Here we have 17 point defects in crystals that contain tin. Their maximum gap near the Fermi level, outward shift of the neighbours and maximum shift of a host atom were computed with rev-vdW-DF2, using VASP.

```
crystal,crystal structure,defect,max. gap near the Fermi level (eV),mean outward shift of neighbours (Å),max. shift of a host atom (Å)
Ge3SnSe4,Pm,"Se vacancy (site 4 of 4), cell of 31 atoms",0.48,-0.436,0.486
MgSnTeS,R3m,"S-on-Te antisite, cell of 28 atoms",0.33,-0.116,0.185
SnSeS,P3m1,"S-on-Sn antisite (next to 6 Se), cell of 24 atoms",0.29,-0.096,0.101
SnBiSbTe4,R3m,"Te vacancy (next to 3 Sb), cell of 27 atoms",0.25,-0.095,0.140
GeSnO2,P4/nmm,"O vacancy (next to 4 Sn), cell of 31 atoms",0.23,-0.065,0.091
SnBi4Te7,P-3m1,"Te-on-Bi antisite (site 2 of 2), cell of 36 atoms",0.22,-0.026,0.066
Sn4SeS7,Cm,"Se-on-Sn antisite (site 4 of 4), cell of 24 atoms",0.74,-0.020,0.035
Sn2SeS3,Cm,"S-on-Se antisite (site 2 of 2), cell of 24 atoms",0.96,-0.020,0.028
HfSnS4,P3m1,"Hf-on-Sn antisite, cell of 24 atoms",0.49,-0.019,0.027
Ge2SnTe2Se,P3m1,"Ge vacancy (next to 3 Se and 3 Te), cell of 23 atoms",0.55,-0.008,0.505
PtSnSe2S2,P3m1,"S vacancy (next to 3 Sn), cell of 23 atoms",0.38,0.023,0.603
MgSn3O4,Pmm2,"O vacancy (next to 2 Mg and 2 Sn), cell of 31 atoms",0.40,0.058,0.198
ZnSnSeS,R3m,"Se-on-S antisite, cell of 28 atoms",0.78,0.075,0.088
SnPbO2,P4/nmm,"Pb-on-Sn antisite, cell of 32 atoms",0.68,0.079,0.079
Ge3SnS4,Pm,"Sn-on-Ge antisite (site 3 of 3), cell of 32 atoms",0.85,0.106,0.118
SnICl,Pnma,"Sn-on-Cl antisite, cell of 24 atoms",0.86,0.125,0.403
BaSnF4,P4/nmm,"F vacancy (next to 1 Sn), cell of 23 atoms",2.99,0.457,0.457
```

Of all entries, the S vacancy in PtSnSe2S2 has the largest maximum shift of a host atom, at 0.603 Å, and the Hf-on-Sn antisite in HfSnS4 the smallest, at 0.027 Å. Knowing the outward shift of the neighbours of a crystal here tells you little about its maximum shift of a host atom.